Calculated density and volume per atom of crystals that contain germanium

Using GPAW 26.7.0 with PBE, the density and volume per atom were calculated for 11 crystals that contain germanium, and the results are collected below.

| crystal | structure | density (g/cm³) | volume per atom (Å³) |
|---|---|---|---|
| NaGe | I4_1/acd | 2.4 | 33.224 |
| Si16GeC3 | P1 | 2.7 | 17.044 |
| Si5Ge2SnC4 | Pm | 4.1 | 15.416 |
| SiGeC6 | P-4m2 | 4.3 | 8.415 |
| Ge7C | P3m1 | 5.2 | 20.965 |
| GeSnSb4Te8 | Cm | 5.9 | 34.318 |
| GeSb2Te4 | I-4m2 | 6.1 | 32.178 |
| Hf4Ti2SiGeO16 | Pmmm | 7.1 | 11.339 |
| CoNi2PdSi2Ge2 | Pm | 7.4 | 13.592 |
| GeSnBi4Te8 | C2/m | 7.4 | 32.746 |
| NbWSi2Ge2 | Cmmm | 8.8 | 15.059 |

The volume per atom and the density of these crystals do not appear to be related in any systematic way. The relation used here is that density is the mean atomic mass per atom divided by the volume per atom. A factor of 1.6605 converts u per Å³ to g/cm³. The density ranges from 2.4 g/cm³ for NaGe to 8.8 g/cm³ for NbWSi2Ge2.